This table covers 10 point defects in crystals that contain indium. Their density of states near the Fermi level and distance to the site's neighbours were calculated with PBE using VASP 6.6.1.

```
crystal	crystal structure	defect	DOS within 0.4 eV of the Fermi level (states/eV per atom)	mean distance to neighbours (Å)
Zr2InCo2	P4/mbm	12.5% Na	1.052	2.8236
LaIn3	Cu3Au type	8.33% Sb	0.521	3.4053
In2FeS4	spinel	25% Co	0.506	2.3793
Ti2InN	P6_3/mmc	25% C	0.502	2.1198
Ga2In3Te3Se2	C2/m	16.7% Br	0.441	3.1858
GaInTe2	R-3m	7.14% As	0.411	2.8279
Mg5In2	C2/m	25% Ga	0.375	2.9692
VInO3	R32	16.7% F	0.342	2.1587
AlInCu	Amm2	8.33% Hg	0.339	3.0852
In4SbP2N	Pmm2	12.5% Sn	0.179	2.2770
```

Across these crystals, distances to the site's neighbours and densities of states near the Fermi level vary without evident connection. In this set the distance to the site's neighbours is largest for LaIn3 with 8.33% Sb (3.4053 Å) and smallest for Ti2InN with 25% C (2.1198 Å). Close in distance to the site's neighbours at 2.8236 Å and 2.8279 Å, Zr2InCo2 with 12.5% Na and GaInTe2 with 7.14% As stand well apart in density of states near the Fermi level, at 1.052 states/eV per atom and 0.411 states/eV per atom.